# Bulk modulus, formation energy and shear modulus across crystals that contain germanium

The following table gives bulk modulus, formation energy and shear modulus for 9 crystals that contain germanium. The values were obtained from SevenNet-0 calculations performed with SevenNet 0.13.0.

| crystal | bulk modulus (GPa) | formation energy (eV/atom) | shear modulus (GPa) |
|---|---|---|---|
| Ga2SiGeO7 (Cm) | 127.1 | −2.036 | 53 |
| Hf3CoPd2Ge3 (Amm2) | 150.8 | −0.771 | 37 |
| TiNbSiGe (Pm) | 141.3 | −0.634 | 48 |
| NiIr3Si2Ge2 (Fmm2) | 185.6 | −0.443 | 35 |
| Ni2PdIrGe4 (Pm) | 137.0 | −0.376 | 26 |
| W2Si3Ge (Amm2) | 191.9 | −0.299 | 57 |
| GeSnSeS3 (Ima2) | 34.2 | −0.296 | 18 |
| Ge3SnTe3Se (Cm) | 30.2 | −0.195 | 16 |
| SiGe7 (P-43m) | 50.6 | −0.008 | 18 |

Of all entries, the formation energy is highest for SiGe7, at −0.008 eV/atom, and lowest for Ga2SiGeO7, at −2.036 eV/atom. Formation energy and shear modulus broadly run against each other in this set, with a higher formation energy usually matched by a lower shear modulus. W2Si3Ge and Hf3CoPd2Ge3 run against this tendency. The formation energy of W2Si3Ge is higher (−0.299 eV/atom against −0.771 eV/atom), yet its shear modulus is higher (57 GPa against 37 GPa).